Calculated net spin moments per atom of crystals of three elements

We calculated the net spin moments per atom of 18 crystals of three elements. The method was WC, and the program was GPAW 26.7.0. The structures used here come from an earlier relaxation with PBEsol. The mean atomic mass is not a calculated result. It follows from the formula.

\begin{tabular}{lrrr}
\hline
crystal & structure & net moment per atom (μB) & mean atomic mass (u) \\
\hline
HgOs4Pb & P-6m2 & 0.0 & 194.8 \\
CoNiW2 & P4/mmm & 0.1 & 121.3 \\
Fe3RuW2 & Ama2 & 0.3 & 106.0 \\
MnCoTe2 & P-3m1 & 0.7 & 92.3 \\
Fe2NiPt & Pmm2 & 1.5 & 91.4 \\
CeTl3F6 & Fm-3m & 0.1 & 86.7 \\
Fe6AgSn4 & R-3m & 1.1 & 83.4 \\
Cd2Re2O7 & Fd-3m & 0.0 & 64.5 \\
GaFe3Co4 & P4/mmm & 1.8 & 59.1 \\
Fe2CoCu & I4/mmm & 1.6 & 58.5 \\
MnCdS2 & Cm & 1.2 & 57.9 \\
Co4SiGe & Pmc2\_1 & 0.2 & 56.1 \\
CrCuS2 & R3m & 0.8 & 44.9 \\
FeCo3S8 & R-3 & 0.2 & 40.8 \\
VMnSi2 & P2\_1 & 0.2 & 40.5 \\
RbMnF3 & cubic perovskite & 0.0 & 39.5 \\
LiMnCl3 & R-3 & 1.0 & 33.6 \\
Ti3VO8 & C2/m & 0.1 & 26.9 \\
\hline
\end{tabular}

Split the table in two. The 6 crystals that contain iron have a mean net spin moment per atom of 1.1 μB. The remaining ones average 0.4 μB. We see no clear link between the net spin moment per atom and the mean atomic mass in these data.